Unnamed-code calculations with PBE give the lattice parameter a and static permittivity of the 8 crystals of space group I-42d listed here.

```json
[
  {"crystal": "AlCuS2", "a (Å)": 5.334, "static relative permittivity": 8.7},
  {"crystal": "SnS2", "a (Å)": 6.139, "static relative permittivity": 8.8},
  {"crystal": "MgCdTe2", "a (Å)": 6.557, "static relative permittivity": 9.8},
  {"crystal": "Si2GeN4", "a (Å)": 6.587, "static relative permittivity": 10.2},
  {"crystal": "HfSi2N4", "a (Å)": 7.127, "static relative permittivity": 27.9},
  {"crystal": "ZrSi2N4", "a (Å)": 7.150, "static relative permittivity": 21.6},
  {"crystal": "Hf2GeN4", "a (Å)": 7.395, "static relative permittivity": 30.6},
  {"crystal": "KInSe2", "a (Å)": 7.565, "static relative permittivity": 11.2}
]
```

The static permittivity ranges from 8.7 for AlCuS2 to 30.6 for Hf2GeN4. Static permittivity and lattice parameter a tend to increase together across the table.

HfSi2N4 and KInSe2 run against this trend. The static permittivity of HfSi2N4 is higher (27.9 against 11.2), but its lattice parameter a is smaller (7.127 Å against 7.565 Å). Averaged over the 4 crystals that contain nitrogen, the static permittivity is 22.6. The remaining crystals average 9.6.